### A table of minimum direct gap and electron affinity for films with (11-20) faces

What follows is a table of 8 films with (11-20) faces with their minimum direct gap and electron affinity, each value calculated with LAK in VASP 6.6.1. The crystal structures themselves had been relaxed beforehand with PBEsol.

```
crystal,crystal structure,film,minimum direct gap (eV),electron affinity (eV)
MgSnN2(11-20),P3m1,5.1 Å,0.60,4.756
CaMgTe2(11-20),P3m1,4.7 Å,3.13,2.757
GaIn4SbAs4(11-20),R3m,4.3 Å,1.92,3.492
MgCd4Te2Se3(11-20),R3m,8.8 Å,2.10,3.744
Al2PN(11-20),P3m1,3.5 Å,3.17,2.932
Mg2ZnCdS4(11-20),R-3m,9.2 Å,1.47,3.971
Pb2SeS(11-20),R-3m,8.5 Å,1.67,3.204
InAgO2(11-20),R-3m,8.2 Å,0.88,4.332
```

The electron affinity and the minimum direct gap broadly run against each other here, so that a larger electron affinity usually comes with a smaller minimum direct gap. MgCd4Te2Se3(11-20) and Pb2SeS(11-20) go against the trend. With an electron affinity of 3.744 eV, MgCd4Te2Se3(11-20) lies above Pb2SeS(11-20) at 3.204 eV, while its minimum direct gap is larger, at 2.10 eV against 1.67 eV. The electron affinity ranges from 2.757 eV for CaMgTe2(11-20) up to 4.756 eV for MgSnN2(11-20).